## Comparing crystals of space group Pm by Debye temperature, mean nearest-neighbour distance and longitudinal speed of sound

For 11 crystals of space group Pm, the table gives the Debye temperature, mean nearest-neighbour distance and longitudinal speed of sound as calculated with SevenNet-l3i5. The calculations were run in SevenNet.

| crystal | elastic Debye temperature (K) | mean nearest-neighbour distance (Å) | longitudinal speed of sound (km/s) |
|---|---|---|---|
| Fe2Te3S | 271.75 | 2.39 | 4.242 |
| LaLuY2O6 | 333.30 | 2.28 | 5.159 |
| Zr2CoCu | 192.37 | 2.68 | 4.277 |
| Ni3IrSi3Ge | 343.11 | 2.34 | 5.307 |
| Mg2Sc2AlGaO8 | 619.70 | 1.96 | 8.003 |
| Ta2W3C2N3 | 449.89 | 2.19 | 5.902 |
| PdPt2RuSi4 | 273.54 | 2.43 | 4.641 |
| FeCoNi2B4 | 576.07 | 1.96 | 7.253 |
| NiPdPt2Si4 | 275.86 | 2.40 | 4.685 |
| VNi2Pd3Si2Ge | 321.44 | 2.41 | 5.330 |
| AlIn3N4 | 430.14 | 2.04 | 6.049 |

Across most of the table, the crystals with a higher Debye temperature are the ones with a smaller mean nearest-neighbour distance. This does not hold for VNi2Pd3Si2Ge and Fe2Te3S. Although VNi2Pd3Si2Ge has the higher Debye temperature of the two (321.44 K against 271.75 K), its mean nearest-neighbour distance is larger, at 2.41 Å against 2.39 Å. Whether each of these crystals can be made is not something these calculations show, and some exist only on paper.